### Defect formation energy, outward shift of the neighbours and gap between filled and empty levels computed for point defects in crystals that contain tin

We calculated the defect formation energy, outward shift of the neighbours and gap between filled and empty levels of 6 point defects in crystals that contain tin with r2SCAN, using the unnamed code, and the results are collected in the following table.

| crystal | crystal structure | defect | defect formation energy (eV) | mean outward shift of neighbours (Å) | gap between filled and empty levels (eV) |
|---|---|---|---|---|---|
| Si2Ge3Sn | P3m1 | Sn-on-Ge antisite (site 1 of 6), cell of 48 atoms | 0.2 | 0.12 | 0.000 |
| GeSnSb2Te5 | Cm | Sn vacancy, cell of 35 atoms | 1.2 | 0.01 | 0.000 |
| Ge7Sn | Pmn2_1 | Ge vacancy (site 6 of 7), cell of 31 atoms | 2.3 | −0.19 | 0.000 |
| Si4SnC5 | I-4m2 | Si-on-C antisite (site 3 of 3), cell of 50 atoms | 3.3 | 0.25 | 0.846 |
| GeSnO4 | P2/c | O vacancy (next to 2 Ge and 1 Sn), cell of 23 atoms | 4.2 | −0.07 | 1.980 |
| MgSnO2 | P2_1/m | O vacancy (next to 3 Mg and 1 Sn), cell of 31 atoms | 5.6 | 0.00 | 0.792 |

The data suggest that the gap between filled and empty levels is generally larger in crystals whose defect formation energy is higher. Not all crystals follow this pattern. The defect formation energy is higher for the O vacancy in MgSnO2 (5.6 eV) than for the Si-on-C antisite in Si4SnC5 (3.3 eV), whereas the gap between filled and empty levels of the O vacancy in MgSnO2 (0.792 eV) is smaller than that of the Si-on-C antisite in Si4SnC5 (0.846 eV). The defects considered are in the neutral charge state. Their energies are given for atoms exchanged with the pure elements.